Calculations with MACE-MPA-0 in MACE were carried out for 17 crystals that contain chromium, and the resulting shear modulus, elastic constant C44 and mean nearest-neighbour distance are tabulated below.

| crystal | structure | shear modulus (GPa) | C44 (GPa) | mean nearest-neighbour distance (Å) |
|---|---|---|---|---|
| Cr3Co3Bi2 | P-6m2 | 17.4 | 27 | 2.47 |
| Cr2AlSbSe6 | R3 | 24.0 | 20 | 2.58 |
| CsCrS2 | R-3m | 30.3 | 30 | 2.69 |
| CrRe2 | P-3m1 | 63.8 | 45 | 2.65 |
| CrGaCo2 | Heusler | 64.9 | 131 | 2.48 |
| VCrO3 | R32 | 77.6 | 86 | 2.02 |
| ZrCr4N5 | R-3m | 82.3 | 103 | 2.09 |
| Ta3Cr3C4 | P3m1 | 106.5 | 86 | 2.08 |
| Cr2N | P-31m | 110.7 | 147 | 1.92 |
| ZrTiCrN3 | P3m1 | 115.8 | 130 | 2.12 |
| HfTiCrN3 | P3m1 | 115.8 | 123 | 2.12 |
| TaCrN | P4/nmm | 122.5 | 108 | 2.07 |
| CrSi2 | P6_422 | 138.7 | 145 | 2.45 |
| Hf3CrC2N2 | P4mm | 142.6 | 113 | 2.14 |
| CrMo3C2N2 | P-3m1 | 161.3 | 134 | 2.12 |
| CrW2MoN4 | P-3m1 | 185.9 | 183 | 2.14 |
| CrMoB2 | I-4m2 | 188.2 | 205 | 2.02 |

On the whole, a higher shear modulus is accompanied by a higher elastic constant C44, though some exceptions occur. Exceptions do occur. For Hf3CrC2N2, a shear modulus of 142.6 GPa is found together with an elastic constant C44 of 113 GPa, and for Cr2N, a shear modulus of 110.7 GPa together with an elastic constant C44 of 147 GPa. Thus Hf3CrC2N2 has the higher shear modulus, but its elastic constant C44 is lower. Another case of this kind is found when TaCrN is compared with CrGaCo2. The higher shear modulus belongs to TaCrN (122.5 GPa versus 64.9 GPa), but an elastic constant C44 of 108 GPa is obtained for it, which is lower than the 131 GPa of CrGaCo2.